Using VASP 6.6.1 with rSCAN, the gap between filled and empty levels and maximum atomic spin moment were calculated for 13 point defects in crystals that contain oxygen, and the results are gathered in the table. We used crystal structures relaxed earlier with PBEsol.

```
crystal     crystal structure                            defect  gap between filled and empty levels (eV)  max. spin moment of an atom (μB)
NiO                      R-3m        Fe-doped, cell of 28 atoms                                     0.000                             3.532
GaInO3                    R32                           16.7% N                                     0.840                             0.554
Ga2O3                    R-3c      Ga vacancy, cell of 39 atoms                                     0.017                             0.470
SiGe2SnO8                  C2        Sb-doped, cell of 24 atoms                                     0.617                             0.235
NaCrO2                   C2/m  O interstitial, cell of 33 atoms                                     2.571                             2.810
KTaO3        cubic perovskite        As-doped, cell of 40 atoms                                     0.000                             0.405
RbTlO                  P4/nmm         N-doped, cell of 24 atoms                                     0.933                             0.586
GeO2                   P3_221      Ge vacancy, cell of 26 atoms                                     1.090                             0.873
SiO2                       P1        Ga-doped, cell of 24 atoms                                     0.000                             0.211
Fe2Se3O9               P6_3/m  H interstitial, cell of 29 atoms                                     0.000                             4.051
Ba2SrTi3O9               Amm2                           5.56% N                                     1.124                             0.546
ZnIn4CdO8               F-43m      In vacancy, cell of 27 atoms                                     0.000                             0.451
Na3SbO3                 I-43m      Sb vacancy, cell of 27 atoms                                     0.078                             0.721
```

Of all entries, the H interstitial in Fe2Se3O9 shows the largest maximum atomic spin moment, 4.051 μB, and Ga-doped SiO2 the smallest, 0.211 μB. Within this table, the gap between filled and empty levels and the maximum atomic spin moment show no clear relation to each other.